# Calculated volume per atom and elastic constant C44 of crystals of two elements

The table below lists the volume per atom and elastic constant C44 of 13 crystals of two elements. I calculated all values with PET-OMat-S in UPET.

| crystal | volume per atom (Å³) | C44 (GPa) |
|---|---|---|
| V3Pd (Cu3Au type) | 14.0 | 47 |
| MoB2 (P6/mmm) | 8.8 | 144 |
| Al2S3 (R-3c) | 17.5 | 44 |
| Zr3Hf (Cu3Au type) | 23.0 | 44 |
| FeCu (R-3m) | 11.7 | 52 |
| PdRu (P4/mmm) | 14.4 | 156 |
| Mg7Cd (P-6m2) | 22.3 | 19 |
| LuN (rock salt) | 13.4 | 133 |
| Ta2Re3 (R-3m) | 16.2 | 133 |
| BeNi (CsCl type) | 8.8 | 141 |
| VPt8 (I4/mmm) | 15.3 | 101 |
| TaCd3 (Cu3Au type) | 19.9 | 64 |
| Al4Sn (R-3m) | 19.2 | 2 |

- In most cases, the crystals whose volume per atom is larger are those whose elastic constant C44 is lower.
- Not every pair fits. The elastic constant C44 of Ta2Re3 is higher than that of FeCu (133 GPa against 52 GPa), although the volume per atom of Ta2Re3 is larger (16.2 Å³ against 11.7 Å³).
- I also find an exception in Zr3Hf and Al4Sn. With a larger volume per atom than Al4Sn (23.0 Å³ versus 19.2 Å³), Zr3Hf still has a higher elastic constant C44, 44 GPa versus 2 GPa.